**Lattice parameter a and elastic constant C12 in a set of crystals with the half-Heusler structure**

I used SevenNet with SevenNet-0 to calculate the lattice parameter a and elastic constant C12 of 13 crystals with the half-Heusler structure, and the table lists the results. Unlike the other columns, the mean atomic mass was not calculated but derived from the formula of each crystal.

```
crystal  mean atomic mass (u)  a (Å)  C12 (GPa)
HfCoSi                     89   5.77      118.4
KInIr                     115   6.82       21.0
AlGaAu                     98   6.13       80.0
AlInPd                     83   6.21       82.0
TiRhAs                     75   5.92      128.5
CaMgGe                     46   6.80       20.4
VNiSi                      46   5.46      149.0
KInPd                      87   6.95       17.0
AlCuRh                     64   5.69      150.5
HfZnSb                    122   6.66       81.3
LuCdSn                    135   6.86       54.8
ScHF                       22   5.16       59.2
TiFeSb                     75   5.91       92.3
```

Crystals with a higher elastic constant C12 mostly have a smaller lattice parameter a. The tendency does not hold for TiRhAs and ScHF. The elastic constant C12 is 128.5 GPa for TiRhAs and 59.2 GPa for ScHF, so it is higher for TiRhAs, whereas the lattice parameter a of TiRhAs (5.92 Å) is larger than that of ScHF (5.16 Å). AlCuRh has the highest elastic constant C12 in the table, at 150.5 GPa, while KInPd has the lowest, at 17.0 GPa. Taking the 3 crystals that contain indium as a group, I obtain a mean elastic constant C12 of 40.0 GPa, against 93.4 GPa for all other entries.